Computed shear modulus, Poisson's ratio and mean nearest-neighbour distance across crystals that contain magnesium

Here we compare shear modulus, Poisson's ratio and mean nearest-neighbour distance for 8 crystals that contain magnesium. The values come from calculations with PET-OMat-S+D3(BJ), run in UPET 0.3.1.

\begin{tabular}{lrrrr}
\hline
crystal & structure & shear modulus (GPa) & Poisson's ratio & mean nearest-neighbour distance (Å) \\
\hline
MgInSiN3 & Cc & 85.7 & 0.27 & 1.8579 \\
Mg4SiGeSn2N8 & P1 & 68.7 & 0.29 & 1.9264 \\
MgAlSe2I & P2/m & 17.1 & 0.29 & 2.5950 \\
MgGeAs2 & Pna2\_1 & 24.7 & 0.31 & 2.4723 \\
Mg2Ge2Sb3As & C2 & 18.9 & 0.31 & 2.5710 \\
Mg5ZnHg2Se4S4 & P1 & 16.5 & 0.36 & 2.4547 \\
Mg2CdHgSeS3 & Amm2 & 15.4 & 0.37 & 2.4852 \\
Mg2Hg2Se3S & Fmm2 & 13.8 & 0.37 & 2.5225 \\
\hline
\end{tabular}

Look at Poisson's ratio and shear modulus side by side. A higher Poisson's ratio usually comes with a lower shear modulus. Not every crystal fits. MgGeAs2 has a higher Poisson's ratio than MgAlSe2I (0.31 against 0.29), but a higher shear modulus (24.7 GPa against 17.1 GPa). A mean Poisson's ratio of 0.37 holds for the 3 crystals that contain sulfur. The remaining crystals average 0.29.